## The longitudinal speed of sound, shear modulus, maximum zone-centre phonon frequency without LO shift and bulk modulus of crystals that contain tungsten

This table gives calculated longitudinal speed of sound, shear modulus, maximum zone-centre phonon frequency without LO shift and bulk modulus for 8 crystals that contain tungsten. The method is PET-OMat-S, and the program is UPET.

| crystal | structure | longitudinal speed of sound (km/s) | shear modulus (GPa) | max. phonon at Γ, no LO shift (cm⁻¹) | bulk modulus (GPa) |
|---|---|---|---|---|---|
| In2WMoAs2 | C2/m | 4.059 | 50 | 209 | 97.7 |
| Al6Pt6W | Cm | 4.312 | 57 | 408 | 144.6 |
| Ti2TaAl2W3 | C2 | 4.907 | 72 | 322 | 176.8 |
| Hf2RuWN4 | Pmmm | 5.569 | 113 | 591 | 262.8 |
| RhIrWMo | Pmmm | 5.624 | 156 | 199 | 297.5 |
| VWO5 | Pmm2 | 6.696 | 70 | 701 | 157.1 |
| ZrWN2 | P-3m1 | 6.984 | 194 | 761 | 289.8 |
| W3Mo5N8 | Pmm2 | 7.391 | 204 | 607 | 367.1 |

In general, the longitudinal speed of sound is higher where the shear modulus is higher, though not in every case. The tendency does not hold for Hf2RuWN4 and VWO5. The shear modulus of Hf2RuWN4 is higher (113 GPa against 70 GPa), but its longitudinal speed of sound is lower (5.569 km/s against 6.696 km/s).